## Summary of change in volume per atom and density of states near the Fermi level for point defects in crystals that contain nitrogen

The table below gives the calculated change in volume per atom and density of states near the Fermi level of 7 point defects in crystals that contain nitrogen, obtained with HSE06 in the unnamed plane-wave code.

```
crystal,crystal structure,defect,change in volume (%),DOS within 0.4 eV of the Fermi level (states/eV per atom)
ZrN,rock salt,6.25% Li,-0.902,0.3
Al3AsN2,I-4m2,"11.1% Se, −0.75% biaxial strain in the (001) plane",0.633,0.1
NbN,NiAs type,"B-doped, cell of 36 atoms",0.641,0.2
TiN,rock salt,"Gd-doped, cell of 32 atoms",3.984,0.3
ZrHfN2,P-6m2,"Mo-doped, cell of 36 atoms",-1.055,0.2
MoN,P6_3mc,"Fe-doped, cell of 32 atoms",-0.046,0.2
Hf2TiN3,P2_1/m,25% Zr,0.345,0.3
```

The change in volume per atom ranges from −1.055 % for Mo-doped ZrHfN2 to 3.984 % for Gd-doped TiN. In this table there is no clear relation between density of states near the Fermi level and change in volume per atom.